# The maximum atomic spin moment and maximum gap near the Fermi level of point defects in crystals that contain oxygen, as calculated

For 7 point defects in crystals that contain oxygen, I calculated the maximum atomic spin moment and maximum gap near the Fermi level with PBE+D3 in VASP 6.6.1, and the results are in the table below. The crystal structures were relaxed with PBE before these calculations.

```json
[
  {"crystal": "SiO2", "crystal structure": "C2", "defect": "Al-doped, cell of 24 atoms", "max. spin moment of an atom (μB)": 0.160, "max. gap near the Fermi level (eV)": 5.46},
  {"crystal": "Si2GeO6", "crystal structure": "C2", "defect": "Ag-doped, cell of 36 atoms", "max. spin moment of an atom (μB)": 0.180, "max. gap near the Fermi level (eV)": 3.14},
  {"crystal": "NaNO3", "crystal structure": "R32", "defect": "Si-doped, cell of 45 atoms", "max. spin moment of an atom (μB)": 0.193, "max. gap near the Fermi level (eV)": 2.79},
  {"crystal": "La2O3", "crystal structure": "P-3m1", "defect": "As-doped, cell of 30 atoms", "max. spin moment of an atom (μB)": 0.314, "max. gap near the Fermi level (eV)": 2.50},
  {"crystal": "Al2O3", "crystal structure": "Pbcn", "defect": "Al vacancy, cell of 39 atoms", "max. spin moment of an atom (μB)": 0.389, "max. gap near the Fermi level (eV)": 4.90},
  {"crystal": "MgGeO3", "crystal structure": "C2/m", "defect": "Mg vacancy, cell of 29 atoms", "max. spin moment of an atom (μB)": 0.425, "max. gap near the Fermi level (eV)": 2.49},
  {"crystal": "AlGaO3", "crystal structure": "R32", "defect": "16.7% N", "max. spin moment of an atom (μB)": 0.516, "max. gap near the Fermi level (eV)": 2.34}
]
```

Broadly speaking, a crystal with a larger maximum atomic spin moment has a smaller maximum gap near the Fermi level, but the pattern is not strict. Compare the Al vacancy in Al2O3 with Si-doped NaNO3. The maximum atomic spin moment of the Al vacancy in Al2O3 is larger (0.389 μB against 0.193 μB), and still its maximum gap near the Fermi level of 4.90 eV is larger than that of Si-doped NaNO3, which is 2.79 eV.